**On the Debye temperature, band gap and shear modulus of crystals that contain beryllium**

Calculations with r2SCAN in GPAW 26.7.0 yield the Debye temperature, band gap and shear modulus of 7 crystals that contain beryllium, which the table collects.

\begin{tabular}{lrrrr}
\hline
crystal & structure & elastic Debye temperature (K) & band gap (eV) & shear modulus (GPa) \\
\hline
Be2GaCuS4 & I-42m & 495.15 & 2.45 & 51 \\
NaBeAs & P6\_3/mmc & 425.73 & 1.67 & 37 \\
BeSiAs2 & I-42d & 485.56 & 1.33 & 63 \\
MnBeSe2 & P-4m2 & 297.50 & 1.10 & 26 \\
Be2SiGeAs2P2 & P1 & 525.12 & 0.94 & 67 \\
BeCdGe2As4 & I-4 & 331.08 & 0.63 & 42 \\
BeNi & CsCl type & 646.12 & 0.00 & 104 \\
\hline
\end{tabular}

- A higher shear modulus is, for the most part, accompanied by a higher Debye temperature.
- BeSiAs2 and Be2GaCuS4 depart from this pattern. The shear modulus is higher for BeSiAs2 (63 GPa) than for Be2GaCuS4 (51 GPa), yet the Debye temperature of BeSiAs2, at 485.56 K, is lower than the 495.15 K found for Be2GaCuS4.
- The highest Debye temperature in the table belongs to BeNi, the lowest Debye temperature to MnBeSe2.